## How crystals that contain nickel compare in net spin moments per atom

GPAW calculations at the LDA level supplied the net spin moments per atom of the 14 crystals that contain nickel collected here. These calculations start from structures that had already been relaxed with PBEsol. The mean atomic mass is not a calculated result. It follows directly from the chemical formula.

| crystal | structure | mean atomic mass (u) | net moment per atom (μB) |
|---|---|---|---|
| Al4CoNiPt2 | I4mm | 76.96 | 0.00 |
| Rb2ZnNiCl6 | P-3m1 | 50.77 | 0.20 |
| YFeNi3Cu | P-6m2 | 64.06 | 0.52 |
| CoNi2Cu2Rh | Pmm2 | 67.72 | 0.54 |
| NiAg2Ru | Heusler | 93.88 | 0.56 |
| CoNiCu | Imm2 | 60.39 | 0.72 |
| MnNi5Pt2 | Cmmm | 92.32 | 0.80 |
| FeNi6Pt | Fm-3m | 75.39 | 0.85 |
| FeNi2Pd | P4/mmm | 69.91 | 1.14 |
| MnFeCo3Ni3 | P4mm | 57.96 | 1.17 |
| MnCoNiPd | Pmm2 | 69.75 | 1.45 |
| Fe2NiPt | P4/mmm | 91.37 | 1.58 |
| MnFeNiPd | Pmmm | 68.97 | 1.60 |
| MnNi | CsCl type | 56.82 | 2.11 |

As far as this table goes, net spin moment per atom and mean atomic mass appear unrelated. Fe2NiPt and MnFeNiPd have nearly the same net spin moment per atom, 1.58 μB and 1.60 μB, yet their mean atomic masses differ clearly: 91.37 u against 68.97 u. Splitting the table helps: the 5 entries that contain manganese average 1.43 μB in net spin moment per atom, the remaining ones 0.68 μB. The largest net spin moment per atom in the table belongs to MnNi, at 2.11 μB, and the smallest net spin moment per atom to Al4CoNiPt2, at 0.00 μB.